The table lists the band gap, Young's modulus and minimum optical phonon frequency of 13 crystals that contain selenium, all calculated with PBE+D3(BJ) in the unnamed plane-wave code.

```
crystal              band gap (eV)  Young's modulus (GPa)  min. optical phonon at Γ (cm⁻¹)
MoSeS (R3m)                   0.67                 103.60                           206.23
SnSe2 (CdI2 type)             0.35                  49.50                           123.45
Ga3SeS2 (C2/m)                1.21                  49.78                            62.24
As2Se3 (C2/m)                 0.52                  60.76                            52.99
TiSnSe3S (Pm)                 0.00                  43.43                            51.59
GeSn2Se6 (P-31m)              0.18                  49.73                            48.94
GaIn3Se4 (Cm)                 0.32                  39.13                            40.81
HfSnSe2S2 (P2/m)              0.00                  48.59                            36.59
ZrSnSe4 (P2/m)                0.00                  44.20                            34.04
Ge2SeS3 (P3m1)                0.00                  56.79                            30.54
NbMoSe4 (Pmmn)                0.00                  83.37                            25.02
ZrHf2Te3Se3 (P3m1)            0.00                  56.55                            20.68
TaNbW2Se4S4 (P-6m2)           0.00                  92.64                            15.37
```

Where the band gap is larger, the minimum optical phonon frequency tends to be higher too. GaIn3Se4 and TiSnSe3S break the tendency. The band gap is larger for GaIn3Se4 (0.32 eV, against 0.00 eV), while the minimum optical phonon frequency is lower for GaIn3Se4 (40.81 cm⁻¹, against 51.59 cm⁻¹). MoSeS has the highest minimum optical phonon frequency in the table, 206.23 cm⁻¹, and TaNbW2Se4S4 has the lowest minimum optical phonon frequency, 15.37 cm⁻¹.

We cannot tell from such calculations whether every crystal here can be made. A few of them exist only on paper.